Calculated maximum atomic spin moment and gap between filled and empty levels in point defects in crystals that contain iodine

This table covers 12 point defects in crystals that contain iodine. For each crystal it gives maximum atomic spin moment and gap between filled and empty levels, as calculated with PBE in GPAW.

```
crystal     crystal structure                                      defect  max. spin moment of an atom (μB)  gap between filled and empty levels (eV)
CsCu2I3                  Cmcm                  Se-doped, cell of 24 atoms                               0.2                                     0.107
KI                  rock salt                  Te-doped, cell of 32 atoms                               0.3                                     0.000
LiIO3                    P6_3                   W-doped, cell of 30 atoms                               0.1                                     0.000
Na3LiI4                 P-43m           Cu interstitial, cell of 33 atoms                               0.2                                     0.170
GeI2                        –          I vacancy, sheet, cell of 35 atoms                               0.1                                     0.335
RbI                 CsCl type                   S-doped, cell of 32 atoms                               0.4                                     0.000
Cs2SnI3Br3               Fmm2                  Te-doped, cell of 36 atoms                               0.3                                     0.233
BaI2                    P-62m   I vacancy (4-fold site), cell of 26 atoms                               0.0                                     0.159
Cs3SbAsI9                P3m1  Cs vacancy (site 1 of 3), cell of 27 atoms                               0.1                                     0.000
Li2HgI4                 P-42m                 I vacancy, cell of 27 atoms                               0.2                                     0.000
CsI3                     Pnma                                    4.17% Te                               0.2                                     0.246
Ba2I2O                   Ibam                                    12.5% Se                               0.3                                     0.590
```

In this table the gap between filled and empty levels and the maximum atomic spin moment show no clear relation.